The volume per atom and effective hole mass of crystals that contain antimony

This table gives calculated values of the volume per atom and effective hole mass for 8 crystals that contain antimony. The calculations were carried out with PBE in ABINIT 10.8.3.

```
crystal,volume per atom (Å³),hole mass (mₑ)
B6Sb (R-3m),10.39,0.53
TaAg2SbO6 (R-3),12.34,1.95
Na2BiSbO4 (C2),16.14,1.01
GaAlSb2 (P-4m2),30.07,0.07
Na3SbS4 (P-42_1c),24.23,1.07
Al3SbAs2 (P3m1),25.63,0.22
Na6SbPS8 (P-4),23.27,1.22
Na3Sb (P6_3/mmc),29.98,0.16
```

The volume per atom and the effective hole mass tend to move in opposite directions: most crystals with a larger volume per atom have a smaller effective hole mass. Not every pair follows this rule. With 23.27 Å³ against 10.39 Å³, Na6SbPS8 has a larger volume per atom than B6Sb, but its effective hole mass is larger: 1.22 mₑ compared with 0.53 mₑ. The largest volume per atom in the table belongs to GaAlSb2 (30.07 Å³), while B6Sb has the smallest (10.39 Å³).